### Poisson's ratio and effective electron mass in a set of crystals of space group I-42m

The values in the following table are Poisson's ratio and effective electron mass for 12 crystals of space group I-42m, all computed with r2SCAN in the unnamed plane-wave code.

```
crystal     Poisson's ratio  electron mass (mₑ)
Ca2AlAgTe4             0.44                0.23
TaCu3S4                0.38                0.50
Na3BiO4                0.36                0.53
Mg2GaAgSe4             0.35                0.17
GaCd2CuS4              0.35                0.15
Zr2GeSnO8              0.34                0.47
Li2HgSiTe4             0.32                0.15
Li2HgSiSe4             0.31                0.19
Zn2AlAgTe4             0.31                0.13
Zn4TeSe2S              0.30                0.14
Al4GeSb2Se             0.26                0.17
Ga4GeSb2Se             0.24                0.03
```

The Poisson's ratio is highest for Ca2AlAgTe4, with 0.44, and lowest for Ga4GeSb2Se, with 0.24. On the whole, the Poisson's ratio rises with the effective electron mass: where the effective electron mass is larger, the Poisson's ratio is mostly higher too. Li2HgSiSe4 and GaCd2CuS4 go against this tendency. Li2HgSiSe4 has the larger effective electron mass (0.19 mₑ against 0.15 mₑ), yet its Poisson's ratio is lower (0.31 against 0.35). For the 3 entries that contain germanium, the mean Poisson's ratio is 0.28. The remaining entries give 0.35.